Below you will find 16 crystals of space group Cm that contain tellurium, together with their mean nearest-neighbour distance, density and formation energy. These numbers were calculated using the unnamed code and PBEsol. The mean atomic mass in the table is not a result of the calculations. It follows directly from the chemical formula.

| crystal | mean nearest-neighbour distance (Å) | density (g/cm³) | formation energy (eV/atom) | mean atomic mass (u) |
|---|---|---|---|---|
| Ge2Bi2Te5 | 2.8699 | 7.1 | -0.0991 | 133.5 |
| InGe2SbTe5 | 2.8454 | 6.4 | -0.1008 | 113.3 |
| Hg4Sn2Te3Se3 | 2.8726 | 8.9 | -0.2033 | 138.3 |
| MnCdTeSe | 2.5555 | 5.4 | -0.2688 | 93.5 |
| ScGe2Sb3Te4Se4 | 2.7265 | 5.9 | -0.2861 | 98.7 |
| Cd3Hg3Te3Se2S | 2.6350 | 6.8 | -0.2895 | 126.0 |
| Zn3In3As2PTe3 | 2.4895 | 5.5 | -0.2919 | 92.0 |
| ZnCd3HgTe5 | 2.7383 | 6.3 | -0.3325 | 124.1 |
| Co3Ni3Sn4TeS3 | 2.3155 | 7.8 | -0.3388 | 75.1 |
| ScGe2SbTe5 | 2.8097 | 6.0 | -0.3670 | 105.6 |
| PtTeSe | 2.5848 | 10.0 | -0.3857 | 133.9 |
| Cd3HgTe2SeS | 2.6284 | 6.2 | -0.3867 | 113.0 |
| Sn3Pb3Te2SeS3 | 2.8988 | 7.1 | -0.4296 | 117.3 |
| ZnCdTeSe | 2.5523 | 5.7 | -0.4632 | 96.1 |
| Zn4TeSe2S | 2.3996 | 5.3 | -0.6102 | 72.4 |
| Y5ScAs3Te3 | 2.8409 | 6.0 | -1.5251 | 91.4 |

The density ranges from 5.3 g/cm³ for Zn4TeSe2S up to 10.0 g/cm³ for PtTeSe. In most cases, a crystal whose density is higher also has a higher mean atomic mass. Compare Co3Ni3Sn4TeS3 with ScGe2SbTe5. Although Co3Ni3Sn4TeS3 has the higher density of the two (7.8 g/cm³ and 6.0 g/cm³), its mean atomic mass of 75.1 u is lower than the 105.6 u of ScGe2SbTe5. Why is ScGe2SbTe5 less dense than Co3Ni3Sn4TeS3 when its atoms are heavier? Its volume per atom is 29.049 Å³, against 15.989 Å³ for Co3Ni3Sn4TeS3. Density is the mean atomic mass divided by the volume per atom, so the extra room more than makes up for the extra mass. Averaged over the 3 crystals that contain tin, the density is 7.9 g/cm³, compared with 6.4 g/cm³ for the remaining crystals.